Crystals that contain niobium: densities of states near the Fermi level

For this report I calculated the densities of states near the Fermi level of 11 crystals that contain niobium, using PBE in GPAW, and the results are gathered in the table below. Before these calculations, the structures were relaxed using a different method, PBE+D3(BJ). Unlike the other columns, the mean atomic mass comes straight from the formula rather than from the calculations.

```
crystal            DOS within 0.2 eV of the Fermi level (states/eV per atom)  mean atomic mass (u)
Nb3Te4Se2 (P3m1)                                                       0.683                   105
NbBiTe4 (P-6m2)                                                        0.863                   135
ScNbP2Cl2 (P-6m2)                                                      0.574                    45
Nb2TeSeS2 (P3m1)                                                       1.021                    76
NbSbH8 (Cmmm)                                                          0.290                    22
NbMoSe2S2 (P3m1)                                                       0.470                    68
NbSeS (P6_3mc)                                                         0.866                    68
NbWSe3S (P3m1)                                                         0.451                    91
NbGaSe2S2 (P3m1)                                                       0.787                    64
NbWSe2S2 (P-6m2)                                                       0.472                    83
NbSeS (P3m1)                                                           0.567                    68
```

The density of states near the Fermi level is highest for Nb2TeSeS2, at 1.021 states/eV per atom, and lowest for NbSbH8, at 0.290 states/eV per atom. For these crystals, the mean atomic mass and the density of states near the Fermi level seem to vary independently of each other.